For 21 crystals that contain aluminium, the Fermi velocity and density of states near the Fermi level were calculated with PBE using FLEUR, and the results are collected in the table below. Structural relaxation was carried out separately, with PBEsol, before the present calculations were run. The mean atomic mass is not a calculated result but follows directly from the chemical formula.

```
crystal                mean atomic mass (u)  mean Fermi velocity (×10⁵ m/s)  DOS within 0.2 eV of the Fermi level (states/eV per atom)
AlRu2Mo (Heusler)                      81.3                             2.5                                                      0.887
TaAl2Ni (I4/mmm)                       73.4                             2.7                                                      0.821
CrAlMo (I4mm)                          58.3                             2.8                                                      0.879
TiAlCoCu (P4mm)                        49.3                             3.0                                                      0.691
Ti2AlPt (P4/mmm)                       79.4                             3.1                                                      1.137
AlNiCuIr (P4mm)                        85.4                             3.2                                                      0.662
AlCoCu2 (P4mm)                         53.3                             3.5                                                      0.516
Ta2AlCu (P4/mmm)                      113.1                             3.6                                                      0.747
AlCuIrRu (P3m1)                        96.0                             3.8                                                      0.650
TiAl2Rh (P4/mmm)                       51.2                             3.8                                                      0.721
ZrAl (Cmcm)                            59.1                             4.0                                                      0.696
TaAl2Rh (P4/mmm)                       84.5                             5.0                                                      0.518
NbAlPC (P3m1)                          40.7                             5.3                                                      0.353
LiAl (Fd-3m)                           17.0                             5.5                                                      0.176
AlNi (Cmcm)                            42.8                             6.1                                                      0.422
Li3Al (I4/mmm)                         12.0                             6.6                                                      0.397
AlNiAg2 (F-43m)                        75.4                             8.6                                                      0.410
Al2Pt (antifluorite)                   83.0                             9.9                                                      0.394
Al3Cu (P4/mmm)                         36.1                            11.1                                                      0.294
AlGaAu (half-Heusler)                  97.9                            11.4                                                      0.293
Al3Ag (Cu3Au type)                     47.2                            13.0                                                      0.341
```

The Fermi velocity ranges from 2.5 ×10⁵ m/s for AlRu2Mo up to 13.0 ×10⁵ m/s for Al3Ag. As a rule, though not without exceptions, the crystals with a higher density of states near the Fermi level are those with a lower Fermi velocity. One departure from the trend involves ZrAl and AlCoCu2. The density of states near the Fermi level is 0.696 states/eV per atom for ZrAl and 0.516 states/eV per atom for AlCoCu2, whereas the Fermi velocity is 4.0 ×10⁵ m/s and 3.5 ×10⁵ m/s respectively, so the Fermi velocity of ZrAl is higher despite its higher density of states near the Fermi level.